Effective hole mass and band gap for a set of crystals that contain strontium

Given below are effective hole mass and band gap of 7 crystals that contain strontium, as calculated with LDA using GPAW 26.7.0. A separate PBEsol relaxation preceded these calculations.

```
crystal,hole mass (mₑ),band gap (eV)
SrHF (half-Heusler),5.0,4.2
SrMgO4 (P2_1/c),2.5,2.6
Sr2TiO4 (I4/mmm),1.5,2.0
SrGa2O4 (Cc),1.4,2.9
BaSrNiMoO6 (F-43m),0.7,0.4
SrSe (rock salt),0.4,2.0
Sr5As3H (P6_3/mcm),0.2,0.6
```

A larger band gap mostly goes with a larger effective hole mass here. Compare SrGa2O4 (band gap 2.9 eV, effective hole mass 1.4 mₑ) with SrMgO4 (band gap 2.6 eV, effective hole mass 2.5 mₑ). SrGa2O4 has the larger band gap, yet the smaller effective hole mass. The largest band gap is found for SrHF (4.2 eV), the smallest for BaSrNiMoO6 (0.4 eV).